**Computed change in volume per atom and density of states near the Fermi level of indium-doped crystals that contain platinum**

Below are the change in volume per atom and density of states near the Fermi level of 8 indium-doped crystals that contain platinum, all calculated with r2SCAN using the unnamed plane-wave code.

| crystal | crystal structure | defect | change in volume (%) | DOS within 0.4 eV of the Fermi level (states/eV per atom) |
|---|---|---|---|---|
| CoPtO2 | R-3m | In-doped, cell of 28 atoms | 4.3 | 0.158 |
| PtTeSe | P3m1 | In-doped, cell of 27 atoms | 3.6 | 0.203 |
| PtSi | Pnma | In-doped, cell of 32 atoms | 2.3 | 0.260 |
| HgPt2Se3 | P-3m1 | In-doped, cell of 36 atoms | 1.9 | 0.182 |
| Y3Pt4 | R-3 | In-doped, cell of 28 atoms | 1.4 | 0.476 |
| Sc4GaPt3 | R-3m | In-doped, cell of 32 atoms | 1.1 | 0.569 |
| Li2Ga4PtRh | R-3m | In-doped, +2% biaxial strain in the (0001) plane, cell of 32 atoms | 0.6 | 0.318 |
| ZnAgPt2 | Pmmm | In-doped, +1% biaxial strain in the (100) plane, cell of 32 atoms | 0.5 | 0.302 |

Where the density of states near the Fermi level is higher, the change in volume per atom is mostly smaller. An exception to this is In-doped Y3Pt4. Its density of states near the Fermi level (0.476 states/eV per atom) is higher than that of In-doped ZnAgPt2 (0.302 states/eV per atom), yet its change in volume per atom (1.4 %) is larger than the 0.5 % of In-doped ZnAgPt2. Of the crystals in the table, In-doped Sc4GaPt3 has the highest density of states near the Fermi level, at 0.569 states/eV per atom, and In-doped CoPtO2 has the lowest density of states near the Fermi level, at 0.158 states/eV per atom.